Here we have 13 crystals of space group R3m, and for each of them the elastic constant C11, bulk modulus and mean nearest-neighbour distance as calculated with MACE-MPA-0. The calculations were run in MACE.

| crystal | C11 (GPa) | bulk modulus (GPa) | mean nearest-neighbour distance (Å) |
|---|---|---|---|
| Zr2HfNb2N5 | 409.55 | 279 | 2.247 |
| V2MnCoP2 | 294.56 | 215 | 2.319 |
| Mg3Zn4O7 | 203.11 | 124 | 1.996 |
| Li2Ta3MnO8 | 188.75 | 92 | 2.032 |
| RuBiO3 | 179.85 | 117 | 2.081 |
| Al6GaP7 | 163.72 | 93 | 2.377 |
| SiGe7Sn2 | 107.63 | 63 | 2.488 |
| GePb5C4 | 106.21 | 66 | 2.351 |
| Al4As2PN | 105.07 | 86 | 2.242 |
| Ge2PbC | 91.28 | 55 | 2.186 |
| GeS | 90.15 | 46 | 2.558 |
| LuTlSeS | 77.41 | 40 | 2.870 |
| LiGaTe2 | 41.81 | 27 | 2.626 |

Of all the crystals listed, Zr2HfNb2N5 has the highest bulk modulus (279 GPa) and LiGaTe2 the lowest (27 GPa). There is a tendency here: where the bulk modulus is higher, the elastic constant C11 is mostly higher as well. Al4As2PN does not fit this tendency: its bulk modulus is higher than that of SiGe7Sn2 (86 GPa against 63 GPa), yet its elastic constant C11 is lower (105.07 GPa against 107.63 GPa).